The table below lists the formation energy and mean nearest-neighbour distance of 12 crystals of space group C2/m, calculated with PW91 in SIESTA 5.4.2. The column with the mean atomic mass is derived from the formula and not from any calculation.

| crystal | formation energy (eV/atom) | mean nearest-neighbour distance (Å) | mean atomic mass (u) |
|---|---|---|---|
| ScInO3 | -2.54 | 2.072 | 41.55 |
| TiZnO3 | -2.44 | 1.950 | 32.25 |
| Ba2SO5 | -2.30 | 1.870 | 48.34 |
| Pb2SO5 | -1.30 | 1.831 | 65.81 |
| ZrNb5C6 | -0.70 | 2.244 | 52.32 |
| Pb8Se5S3 | -0.64 | 3.057 | 134.29 |
| Pb6Se5S | -0.64 | 3.073 | 139.18 |
| Cd2SeS | -0.59 | 2.702 | 83.96 |
| Sn8Se5S3 | -0.50 | 2.982 | 90.04 |
| Sn6Se5S | -0.50 | 2.998 | 94.93 |
| ZrTaAlC3 | -0.41 | 2.220 | 55.86 |
| Ge6Se5S | -0.27 | 2.806 | 71.89 |

The largest mean nearest-neighbour distance in the table belongs to Pb6Se5S (3.073 Å), the smallest to Pb2SO5 (1.831 Å). The table shows a tendency for the mean nearest-neighbour distance to be larger in crystals whose mean atomic mass is higher.

One counterexample is Pb2SO5, whose mean atomic mass of 65.81 u is higher than that of ScInO3 (41.55 u). Its mean nearest-neighbour distance of 1.831 Å is nevertheless smaller than the 2.072 Å found for ScInO3. The mean nearest-neighbour distance rises steadily along the series Ge6Se5S 2.806 Å, Sn6Se5S 2.998 Å, Pb6Se5S 3.073 Å, in which one element descends its group of the periodic table.